## Crystals that contain gallium: density, mean nearest-neighbour distance and maximum zone-centre phonon frequency without LO shift

Calculations with r2SCAN+rVV10 in VASP give the density, mean nearest-neighbour distance and maximum zone-centre phonon frequency without LO shift shown here. The set holds 7 crystals that contain gallium. The mean atomic mass is not a calculated result. It follows from the formula.

| crystal | structure | density (g/cm³) | mean nearest-neighbour distance (Å) | max. phonon at Γ, no LO shift (cm⁻¹) | mean atomic mass (u) |
|---|---|---|---|---|---|
| Ga4TeSe2S | P3m1 | 4.9 | 2.45 | 323.1 | 74.6 |
| GaInSb2 | P3m1 | 5.6 | 2.70 | 211.4 | 107.0 |
| GaInS2 | P6_3mc | 4.3 | 2.43 | 330.9 | 62.2 |
| GaInSe2 | P6_3mc | 5.3 | 2.56 | 270.3 | 85.6 |
| AlGaSbP | Pmm2 | 4.3 | 2.46 | 403.3 | 62.4 |
| GaInTe2 | P6_3mc | 5.5 | 2.69 | 250.4 | 109.9 |
| GaIn3Se2S2 | P3m1 | 4.9 | 2.54 | 293.1 | 79.5 |

As a rule, a higher density goes with a lower maximum zone-centre phonon frequency without LO shift. Some crystals may not follow it.